**Table of density, formation energy and band gap for crystals of space group I4_1/amd**

Here we collect calculated density, formation energy and band gap for 14 crystals of space group I4_1/amd. The calculations used r2SCAN and were run in GPAW.

```json
[
  {"crystal": "YVS4", "density (g/cm³)": 3.1, "formation energy (eV/atom)": -1.47, "band gap (eV)": 0.8},
  {"crystal": "TiS2", "density (g/cm³)": 3.1, "formation energy (eV/atom)": -1.37, "band gap (eV)": 0.0},
  {"crystal": "ZrS2", "density (g/cm³)": 3.6, "formation energy (eV/atom)": -1.74, "band gap (eV)": 0.6},
  {"crystal": "ScAsO4", "density (g/cm³)": 4.4, "formation energy (eV/atom)": -2.44, "band gap (eV)": 4.5},
  {"crystal": "ZrO2", "density (g/cm³)": 4.8, "formation energy (eV/atom)": -3.72, "band gap (eV)": 4.5},
  {"crystal": "SrGa2", "density (g/cm³)": 5.0, "formation energy (eV/atom)": -0.54, "band gap (eV)": 0.0},
  {"crystal": "SbO2", "density (g/cm³)": 5.6, "formation energy (eV/atom)": -1.18, "band gap (eV)": 0.0},
  {"crystal": "LuVO4", "density (g/cm³)": 6.3, "formation energy (eV/atom)": -3.23, "band gap (eV)": 3.3},
  {"crystal": "LuNbO4", "density (g/cm³)": 6.6, "formation energy (eV/atom)": -3.33, "band gap (eV)": 4.6},
  {"crystal": "CaHfN2", "density (g/cm³)": 7.9, "formation energy (eV/atom)": -1.69, "band gap (eV)": 0.5},
  {"crystal": "LuTaO4", "density (g/cm³)": 8.2, "formation energy (eV/atom)": -3.36, "band gap (eV)": 4.9},
  {"crystal": "MgHfN2", "density (g/cm³)": 8.6, "formation energy (eV/atom)": -1.68, "band gap (eV)": 1.2},
  {"crystal": "BaAu2O2", "density (g/cm³)": 9.7, "formation energy (eV/atom)": -1.22, "band gap (eV)": 2.0},
  {"crystal": "TaMo", "density (g/cm³)": 13.7, "formation energy (eV/atom)": -0.09, "band gap (eV)": 0.0}
]
```

We see no clear trend connecting the density to the formation energy here.